Each of the 10 films with (111) faces below was calculated with PBE in VASP, and the table gives the resulting net spin moment per atom, density of states near the Fermi level, work function and mean nearest-neighbour distance.

```
crystal         crystal structure                     film  net moment per atom (μB)  DOS within 0.2 eV of the Fermi level (states/eV per atom)  work function (eV)  mean nearest-neighbour distance (Å)
VNi2Cu3(111)                    –   13 Å, V at the surface                     0.352                                                       0.81                 4.1                                2.357
Ni2Cu(111)                      –  12 Å, Cu at the surface                     0.354                                                       1.30                 4.9                                2.484
Fe5Ni9Pd6(111)                  –  10 Å, Pd at the surface                     1.114                                                       0.81                 5.1                                2.481
CoNi(111)                       –   8 Å, Ni at the surface                     1.184                                                       1.40                 4.9                                2.465
FeNi3(111)                      –   8 Å, Ni at the surface                     1.214                                                       0.86                 5.0                                2.451
FeNi2(111)                      –  12 Å, Fe at the surface                     1.292                                                       1.46                 5.0                                2.487
Co5Ni2(111)                     –  14 Å, Ni at the surface                     1.368                                                       1.25                 4.9                                2.472
Co(111)                         –  14 Å, Co at the surface                     1.654                                                       1.11                 5.0                                2.453
Fe3Pd(111)             Cu3Au type                    6.5 Å                     2.196                                                       1.35                 4.7                                2.581
Fe(111)                         –   8 Å, Fe at the surface                     2.503                                                       1.10                 3.8                                2.381
```

As a tendency, the crystals with the larger mean nearest-neighbour distances are also those with the higher densities of states near the Fermi level, with some exceptions. One case against the tendency: Fe5Ni9Pd6(111) has a mean nearest-neighbour distance of 2.481 Å and Co(111) one of 2.453 Å, but the density of states near the Fermi level of Fe5Ni9Pd6(111) (0.81 states/eV per atom) is lower than that of Co(111) (1.11 states/eV per atom). A similar mean nearest-neighbour distance does not mean a similar density of states near the Fermi level: Fe5Ni9Pd6(111) and FeNi2(111) have mean nearest-neighbour distances of 2.481 Å and 2.487 Å but densities of states near the Fermi level of 0.81 states/eV per atom and 1.46 states/eV per atom.